**Computed maximum gap near the Fermi level and maximum atomic spin moment for a set of point defects in crystals that contain aluminium**

The maximum gap near the Fermi level and maximum atomic spin moment in this table belong to 13 point defects in crystals that contain aluminium and result from calculations with HSE03 in VASP. Before these calculations, another method, PBEsol, relaxed the structures.

| crystal | crystal structure | defect | max. gap near the Fermi level (eV) | max. spin moment of an atom (μB) |
|---|---|---|---|---|
| Al3In2As5 | Imm2 | As vacancy (next to 4 Al), cell of 29 atoms | 0.22 | 0.106 |
| AlP | zinc blende | Al-on-P antisite, cell of 32 atoms | 0.43 | 0.186 |
| AlAs | wurtzite | As interstitial, cell of 37 atoms | 0.72 | 0.133 |
| InAlSb2 | P3m1 | In interstitial, cell of 37 atoms | 0.89 | 0.043 |
| Y2AlN3 | R3 | N vacancy (next to 1 Al and 3 Y), cell of 23 atoms | 0.96 | 0.180 |
| Al2In3P5 | Imm2 | P vacancy (site 1 of 3), cell of 29 atoms | 1.00 | 0.186 |
| AlGaCu2O4 | P-3m1 | Ga vacancy, cell of 31 atoms | 1.68 | 0.250 |
| Al2SeS | – | Al vacancy (next to 1 Al and 3 S), sheet, cell of 35 atoms | 1.86 | 0.081 |
| AlGa5Se3S3 | – | Se-on-Ga antisite (next to 1 Al, 2 S and 1 Se), sheet, cell of 36 atoms | 1.88 | 0.154 |
| AlGaIn2O6 | P-6m2 | In vacancy, cell of 29 atoms | 2.52 | 0.355 |
| GaAl3N4 | P3m1 | Fe-doped, cell of 32 atoms | 2.85 | 4.004 |
| AlGaO3 | R32 | 25% Ge | 3.29 | 0.361 |
| Al5GaN6 | P3m1 | C-doped, cell of 48 atoms | 3.58 | 0.349 |

As the maximum atomic spin moment rises, the maximum gap near the Fermi level tends to rise too. The Al-on-P antisite in AlP and the Al vacancy in Al2SeS go against the tendency. The maximum atomic spin moment of the Al-on-P antisite in AlP is larger (0.186 μB, compared with 0.081 μB), and still its maximum gap near the Fermi level is smaller: 0.43 eV compared with 1.86 eV.

The maximum atomic spin moment ranges from 0.043 μB for the In interstitial in InAlSb2 up to 4.004 μB for Fe-doped GaAl3N4. Split the table into the 3 crystals that contain nitrogen and the rest. The mean maximum atomic spin moment is 1.511 μB in the first group and 0.185 μB in the second.